## Calculated densities of states near the Fermi level of crystals of space group P4/mmm

I used SIESTA 5.4.2 with LDA to calculate the densities of states near the Fermi level of 13 crystals of space group P4/mmm. The table collects the results. The crystal structures come from an earlier relaxation with PBE. No calculation was needed for the mean atomic mass, since the formula fixes it.

| crystal | DOS within 0.2 eV of the Fermi level (states/eV per atom) | mean atomic mass (u) |
|---|---|---|
| Ca2TiCrO6 | 0.3 | 27.6 |
| ZrNbGe2O6 | 0.4 | 42.5 |
| Na4Cd2CS2 | 0.4 | 43.7 |
| Ca2GaAuO4 | 0.1 | 51.4 |
| Ti2MnFe | 0.7 | 51.6 |
| Fe3Co2Ni | 1.0 | 57.3 |
| Fe3Co2Pd | 0.7 | 65.3 |
| TaNbC2 | 0.3 | 74.5 |
| Fe3Co2Pt | 0.8 | 80.1 |
| ZnPt | 0.2 | 130.2 |
| Co2Pt3Rh | 1.4 | 134.3 |
| FeHgPt2 | 0.6 | 161.6 |
| InPt5As | 0.2 | 166.4 |

The mean atomic mass and the density of states near the Fermi level do not appear to be related in any clear way here. Separating out the 4 crystals that contain cobalt gives a mean density of states near the Fermi level of 1.0 states/eV per atom for them and 0.4 states/eV per atom for the rest.